Calculated Fermi velocity and density of states near the Fermi level for crystals that contain silver

For each of 7 crystals that contain silver, the table gives the Fermi velocity and density of states near the Fermi level as calculated with HSE06 in the unnamed plane-wave code. The geometries used were relaxed with PBEsol in advance.

```
crystal  structure  mean Fermi velocity (×10⁵ m/s)  DOS within 0.2 eV of the Fermi level (states/eV per atom)
AgO       P4_2/mmc                            4.83                                                      0.294
NiCu2Ag       P4mm                            7.70                                                      0.322
Ag2AuSn       P3m1                           10.62                                                      0.295
Cu2AgPt       P4mm                           10.70                                                      0.251
AlCu2Ag       P4mm                           12.35                                                      0.218
Cu2Ag         Immm                           12.73                                                      0.221
Ag3Au         Pmm2                           12.86                                                      0.215
```

Ag3Au has the highest Fermi velocity (12.86 ×10⁵ m/s), while AgO has the lowest Fermi velocity (4.83 ×10⁵ m/s). Where the Fermi velocity is higher, the density of states near the Fermi level is mostly lower. For NiCu2Ag and AgO the order is different: NiCu2Ag has the higher Fermi velocity (7.70 ×10⁵ m/s versus 4.83 ×10⁵ m/s), while its density of states near the Fermi level (0.322 states/eV per atom) is higher than that of AgO (0.294 states/eV per atom).